Crystals of space group P-62c: calculated formation energy, mean nearest-neighbour distance and density

The formation energy, mean nearest-neighbour distance and density of 6 crystals of space group P-62c are listed below. They were computed with the unnamed plane-wave code, using PBE.

| crystal | formation energy (eV/atom) | mean nearest-neighbour distance (Å) | density (g/cm³) |
|---|---|---|---|
| CaBe3O4 | -2.73 | 1.6892 | 2.73 |
| SrBe3O4 | -2.75 | 1.7086 | 3.57 |
| BaSrH3Se6N | -0.46 | 1.9193 | 4.16 |
| BaBe3O4 | -2.71 | 1.7396 | 4.31 |
| Be3PbO4 | -2.23 | 1.7248 | 5.83 |
| Ti3Co3SiGe2 | -0.65 | 2.4315 | 6.74 |

The mean nearest-neighbour distance is largest for Ti3Co3SiGe2, with 2.4315 Å. It is smallest for CaBe3O4, with 1.6892 Å. In most cases, a larger mean nearest-neighbour distance goes with a higher formation energy. SrBe3O4 and CaBe3O4 go against this tendency. The mean nearest-neighbour distance of SrBe3O4 is larger, 1.7086 Å against 1.6892 Å. Yet its formation energy is lower, -2.75 eV/atom against -2.73 eV/atom.